The following table summarises surface energy and mean nearest-neighbour distance for 12 films that contain copper. The values were computed in UPET at the PET-MAD-S 1.6 level.

```
crystal            crystal structure   film  surface energy (J/m²)  mean nearest-neighbour distance (Å)
CuScO2(11-20)               P6_3/mmc  4.9 Å                    1.4                                1.874
ZrCu2P2(0001)                  P-3m1  6.1 Å                    0.9                                2.311
InCuSe2(11-20)                   R3m  4.2 Å                    0.3                                2.438
Al2Cu(101)                    I4/mcm  5.6 Å                    1.2                                2.463
AlCu(10-10)                     R-3m  5.6 Å                    1.3                                2.484
BaCu2As2(101)                 I4/mmm  3.9 Å                    0.7                                2.521
TlCu2Se2(100)                 I4/mmm  7.6 Å                    0.4                                2.547
Al3CuAg(11-20)                  P3m1  4.3 Å                    1.0                                2.560
CuPt(11-20)                     R-3m  6.8 Å                    2.2                                2.560
TiAl2Cu(110)                  P4/mmm  8.1 Å                    1.6                                2.589
Li4CuAuSb2(11-20)                R3m  6.8 Å                    0.5                                2.624
LaCuSb2(100)                  P4/nmm  6.5 Å                    0.8                                2.849
```

For CuPt(11-20), a surface energy of 2.2 J/m² is obtained, the highest in the table. The lowest, 0.3 J/m², is obtained for InCuSe2(11-20). Within this set, the surface energy cannot be inferred from the mean nearest-neighbour distance, as no clear relation between them is seen.